This table gives computed band gaps for 17 crystals that contain silicon. The calculations used HSE06@PBE as implemented in GPAW. Structural relaxation preceded these calculations and used PBE. The mean atomic mass is not a computed result. It follows directly from the chemical formula.

| crystal | structure | mean atomic mass (u) | band gap (eV) |
|---|---|---|---|
| Mg6SiGeSn | Imm2 | 40.58 | 0.5 |
| Si9Sn2C | P3 | 41.85 | 0.6 |
| SiGe5 | Imm2 | 65.21 | 0.7 |
| Si2Sn | Imm2 | 58.29 | 0.8 |
| Si2Sn | I-4m2 | 58.29 | 0.8 |
| Si9Sn | Cm | 37.15 | 0.9 |
| K2Na2SiGeAs4 | C2 | 52.46 | 1.4 |
| Si2SnPbO8 | Pmmm | 42.51 | 1.8 |
| GeSiC2 | P3m1 | 31.18 | 2.6 |
| Mg2SiSnN4 | P2_1 | 31.43 | 3.4 |
| HfSi2Ge3N8 | Pm | 40.33 | 3.6 |
| Ga2SiGeO7 | Cm | 32.01 | 4.2 |
| Y3Si6N11 | P4bm | 29.47 | 4.4 |
| SiGeO4 | P3 | 27.45 | 5.6 |
| Si3N4 | P31c | 20.04 | 6.1 |
| MgSiO3 | C2/c | 20.08 | 6.3 |
| SiO2 | Pbcn | 20.03 | 7.3 |

The band gap spans from 0.5 eV for Mg6SiGeSn to 7.3 eV for SiO2. Crystals with a higher mean atomic mass tend to have a smaller band gap. The trend is not strict.

An exception appears for Si2Sn (Imm2) and Mg6SiGeSn. Their mean atomic masses are 58.29 u and 40.58 u, so the mean atomic mass of Si2Sn (Imm2) is higher. Their band gaps are 0.8 eV and 0.5 eV, so the band gap of Si2Sn (Imm2) is larger. The trend likewise fails for Si2Sn (I-4m2) and Si9Sn2C. With 58.29 u against 41.85 u, Si2Sn (I-4m2) has the higher mean atomic mass. The band gap of Si2Sn (I-4m2) (0.8 eV) is still larger than that of Si9Sn2C (0.6 eV). We separate the 7 crystals that contain tin from the rest. Their mean band gap is 1.3 eV, against 4.2 eV for the others.